**The volume per atom and density of crystals of space group P4_2/mmc**

For this report I calculated the volume per atom and density of 11 crystals of space group P4_2/mmc with SevenNet-0, using SevenNet 0.13.0, and the results are collected in the table. The mean atomic mass in the table is not a result of my calculations. It follows directly from the formula of each crystal.

\begin{tabular}{lrrr}
\hline
crystal & mean atomic mass (u) & volume per atom (Å³) & density (g/cm³) \\
\hline
YPtBi & 164.3 & 26.178 & 10.42 \\
ZrPtSi & 104.8 & 19.552 & 8.90 \\
NaPbAs & 101.7 & 31.944 & 5.29 \\
CuSe & 71.3 & 21.707 & 5.45 \\
BaNaHfBiO6 & 64.4 & 14.810 & 7.22 \\
KSrHfBiO6 & 61.0 & 14.754 & 6.87 \\
NbNiSi & 59.9 & 15.531 & 6.40 \\
CuS & 47.8 & 18.164 & 4.37 \\
ZrH & 46.1 & 13.251 & 5.78 \\
ZrNF & 41.4 & 11.827 & 5.81 \\
CuO & 39.8 & 11.107 & 5.95 \\
\hline
\end{tabular}

Of all the crystals in the table, NaPbAs has the largest volume per atom (31.944 Å³) and CuO the smallest (11.107 Å³). Crystals with a higher mean atomic mass mostly have a larger volume per atom as well, though this is a tendency and not a strict rule. An example that breaks the pattern is BaNaHfBiO6 compared with CuS. Its mean atomic mass (64.4 u) is higher than that of CuS (47.8 u), and still its volume per atom (14.810 Å³) is smaller than the 18.164 Å³ of CuS. The mean volume per atom is 13.557 Å³ among the 3 crystals that contain oxygen and 19.769 Å³ among those that do not.